Calculated change in volume per atom and substitution energy for chromium-doped crystals

The table lists change in volume per atom and substitution energy for 10 chromium-doped crystals. All values were calculated with SevenNet-l3i5 in SevenNet.

| crystal | crystal structure | defect | change in volume (%) | substitution energy (eV) |
|---|---|---|---|---|
| Co2NiS4 | spinel | Cr-doped, cell of 28 atoms | 1.9 | 0.4 |
| CoSi2 | fluorite | Cr-doped, cell of 24 atoms | 0.5 | 1.4 |
| Mn3Fe3Co2 | P-4m2 | Cr-doped, cell of 32 atoms | -0.3 | -0.2 |
| MnAlFe2 | Heusler | Cr-doped, cell of 32 atoms | -0.6 | -0.2 |
| WSiC2 | P3m1 | Cr-doped, cell of 32 atoms | -0.6 | 0.4 |
| Nb | bcc | Cr-doped, cell of 32 atoms | -0.7 | 0.7 |
| WMoSi4 | I4_1/amd | Cr-doped, cell of 24 atoms | -0.9 | 0.8 |
| NbC | rock salt | Cr-doped, cell of 32 atoms | -1.2 | 2.0 |
| Nb3B2 | P4/mbm | Cr-doped, cell of 30 atoms | -1.2 | 1.7 |
| TaNbC | P3m1 | Cr-doped, cell of 27 atoms | -1.3 | 1.5 |

Sorting by substitution energy roughly reverses the order by change in volume per atom. The crystals with a higher substitution energy mostly show a smaller change in volume per atom. Cr-doped CoSi2 goes against this trend. Its substitution energy is higher than that of Cr-doped MnAlFe2, 1.4 eV against -0.2 eV. Yet its change in volume per atom is larger, 0.5 % against -0.6 %. Another departure involves Cr-doped Co2NiS4 and Cr-doped Mn3Fe3Co2. With 0.4 eV, Cr-doped Co2NiS4 exceeds the -0.2 eV of Cr-doped Mn3Fe3Co2 in substitution energy. The change in volume per atom of Cr-doped Co2NiS4 still does not follow. At 1.9 %, it is larger than the -0.3 % of Cr-doped Mn3Fe3Co2.